# Calculated maximum atomic spin moment and volume per atom of crystals of three elements

The following table contains calculated maximum atomic spin moment and volume per atom for 8 crystals of three elements. The calculations were done with LDA in VASP 6.6.1.

| crystal | max. spin moment of an atom (μB) | volume per atom (Å³) |
|---|---|---|
| LiCrS2 (P-3m1) | 2.75 | 14.627 |
| CoPt6Si (P4/mmm) | 1.95 | 14.052 |
| MnIrSi (Pnma) | 2.80 | 13.066 |
| Fe3Ni3Au2 (P2/m) | 2.64 | 12.157 |
| AlCo2Mo (Heusler) | 0.74 | 11.960 |
| NbVO4 (I-4m2) | 1.55 | 11.625 |
| NbV3O8 (C222) | 1.22 | 10.975 |
| VOF (R-3m) | 1.90 | 9.128 |

Of the crystals in the table, LiCrS2 has the largest volume per atom (14.627 Å³) and VOF the smallest (9.128 Å³). Crystals with a larger volume per atom tend to have a larger maximum atomic spin moment as well, although the trend is not without exceptions. For AlCo2Mo and VOF, the trend is reversed: AlCo2Mo has the larger volume per atom of the two (11.960 Å³ and 9.128 Å³), but the maximum atomic spin moment of AlCo2Mo (0.74 μB) is smaller than that of VOF (1.90 μB). A similar volume per atom does not imply a similar maximum atomic spin moment, as Fe3Ni3Au2 and AlCo2Mo show: their volumes per atom are 12.157 Å³ and 11.960 Å³, their maximum atomic spin moments 2.64 μB and 0.74 μB. Of the crystals in the table, 3 contain vanadium. Their mean volume per atom is 10.576 Å³, while that of the others is 13.172 Å³.